Data on crystals with the fcc structure: lattice parameter a and density

All lattice parameter a and density values for the 21 crystals with the fcc structure below were calculated in VASP 6.6.1 at the PBEsol level.

| crystal | a (Å) | density (g/cm³) |
|---|---|---|
| K | 6.58 | 0.9 |
| Sr | 5.92 | 2.8 |
| Gd | 4.96 | 8.6 |
| Bi | 4.94 | 11.5 |
| Lu | 4.78 | 10.7 |
| Ce | 4.57 | 9.7 |
| Hg | 4.55 | 14.1 |
| Zr | 4.46 | 6.8 |
| Hf | 4.41 | 13.8 |
| As | 4.20 | 6.7 |
| Ta | 4.18 | 16.5 |
| Ag | 4.05 | 10.8 |
| Pt | 3.92 | 21.7 |
| Re | 3.88 | 21.2 |
| Zn | 3.85 | 7.6 |
| Tc | 3.83 | 11.4 |
| Si | 3.83 | 3.3 |
| V | 3.77 | 6.3 |
| Cr | 3.58 | 7.6 |
| N | 3.07 | 3.2 |
| C | 3.04 | 2.9 |

The density and the lattice parameter a show no clear relation to each other in this table.